**Crystals of space group P-3m1: volume per atom, elastic constant C44, shear modulus and Poisson's ratio**

The table lists the volume per atom, elastic constant C44, shear modulus and Poisson's ratio of 10 crystals of space group P-3m1. All values were calculated with MACE-MPA-0 in MACE.

\begin{tabular}{lrrrr}
\hline
crystal & volume per atom (Å³) & C44 (GPa) & shear modulus (GPa) & Poisson's ratio \\
\hline
Ir2RuSi6 & 15.6 & 8.7 & 13.55 & 0.4634 \\
Al6NiAg3 & 17.0 & 19.9 & 24.94 & 0.3682 \\
MgCdSe2 & 22.5 & 12.9 & 19.23 & 0.3601 \\
Nb6CN2 & 13.8 & 61.0 & 77.18 & 0.3554 \\
HfNbC2 & 12.5 & 95.8 & 110.73 & 0.3006 \\
TaVC2 & 10.6 & 169.7 & 165.63 & 0.2818 \\
Pb6Te5Se & 34.5 & 30.6 & 20.73 & 0.2752 \\
Zr4Nb2CN5 & 11.8 & 133.5 & 155.31 & 0.2715 \\
Ti5NbN6 & 9.7 & 195.1 & 155.72 & 0.2481 \\
Ti4Nb2CN5 & 10.0 & 153.7 & 181.56 & 0.2371 \\
\hline
\end{tabular}

As a rule, a higher shear modulus goes with a smaller volume per atom in this table. Compare Pb6Te5Se with Ir2RuSi6. The shear modulus is higher for Pb6Te5Se (20.73 GPa against 13.55 GPa). The volume per atom is larger for Pb6Te5Se (34.5 Å³ against 15.6 Å³). This runs against the tendency. The 5 crystals that contain niobium have a mean volume per atom of 11.6 Å³. The remaining crystals have a mean of 20.0 Å³.